**Table of Poisson's ratio, elastic constant C44 and volume per atom for crystals that contain zirconium**

This table collects calculated Poisson's ratio, elastic constant C44 and volume per atom for 13 crystals that contain zirconium, obtained with MACE-MPA-0 in MACE. The mean atomic mass requires no calculation beyond the formula itself.

| crystal | Poisson's ratio | C44 (GPa) | mean atomic mass (u) | volume per atom (Å³) |
|---|---|---|---|---|
| Zr3NbC2N2 (R-3m) | 0.2592 | 182.2 | 52 | 12.2 |
| Zr2Hf3N5 (R-3m) | 0.2875 | 151.4 | 79 | 11.9 |
| ZrHf2Cr2N5 (R3m) | 0.2845 | 126.2 | 62 | 10.6 |
| Zr4NbN5 (I4/mmm) | 0.3123 | 80.9 | 53 | 12.0 |
| Ba3Zr2HfO9 (P4/mmm) | 0.2559 | 80.5 | 61 | 15.2 |
| Lu2Zr2O7 (Fd-3m) | 0.2768 | 73.6 | 59 | 13.0 |
| La4Zr3O12 (R-3) | 0.2883 | 70.8 | 54 | 14.1 |
| ZrWSiC (R3m) | 0.3029 | 60.1 | 79 | 14.2 |
| Sr2ZrOsO6 (P4/mmm) | 0.3159 | 54.5 | 55 | 13.8 |
| YZr3 (Cu3Au type) | 0.3103 | 47.6 | 91 | 25.1 |
| ZrZnB2O6 (R-3) | 0.3052 | 47.1 | 27 | 10.3 |
| Mg2ZrHfO6 (P4/mmm) | 0.3565 | 30.2 | 41 | 13.8 |
| ZrHgS3 (R-3c) | 0.3476 | 23.6 | 78 | 23.4 |

The elastic constant C44 ranges from 23.6 GPa for ZrHgS3 to 182.2 GPa for Zr3NbC2N2. Crystals with a higher elastic constant C44 mostly have a lower Poisson's ratio, though not without exception. Compare Zr2Hf3N5 and Ba3Zr2HfO9: the elastic constant C44 is 151.4 GPa for Zr2Hf3N5 and 80.5 GPa for Ba3Zr2HfO9, yet the Poisson's ratio of Zr2Hf3N5, 0.2875, is higher than that of Ba3Zr2HfO9, 0.2559. The mean elastic constant C44 is 135.2 GPa among the 4 crystals that contain nitrogen and 54.2 GPa among the others.